# Calculated formation energy and density of states near the Fermi level for crystals of three elements

This file holds formation energy and density of states near the Fermi level for 12 crystals of three elements. The values come from PBE calculations run in CP2K. Unlike the other values, the mean atomic mass does not come from the calculations. It is fixed by the formula.

| crystal | structure | formation energy (eV/atom) | DOS within 0.2 eV of the Fermi level (states/eV per atom) | mean atomic mass (u) |
|---|---|---|---|---|
| HfVN2 | Pmmn | −1.41 | 0.488 | 64.36 |
| SrNb3S6 | R3m | −0.98 | 0.739 | 55.87 |
| Al4Pt3Ir | Pm | −0.86 | 0.349 | 110.67 |
| LaCu2Ge2 | I4/mmm | −0.53 | 0.274 | 82.25 |
| Zr4AlGe | P-6m2 | −0.49 | 0.773 | 77.42 |
| Al2CuRu | Cmme | −0.49 | 0.492 | 54.64 |
| TiNbAl4 | Amm2 | −0.35 | 0.634 | 41.45 |
| TaSiGe | P3_212 | −0.32 | 0.390 | 93.89 |
| Al3CoCu | I4mm | −0.27 | 0.421 | 40.69 |
| TiAlCu2 | P4mm | −0.20 | 0.645 | 50.49 |
| NiIrGe | P4/nmm | −0.08 | 0.956 | 107.85 |
| AgAu3Se2 | R-3m | 0.09 | 0.479 | 142.79 |

Among these crystals, the density of states near the Fermi level of NiIrGe is highest, at 0.956 states/eV per atom. The density of states near the Fermi level of LaCu2Ge2 is lowest, at 0.274 states/eV per atom. In this table, the mean atomic mass says little about the density of states near the Fermi level.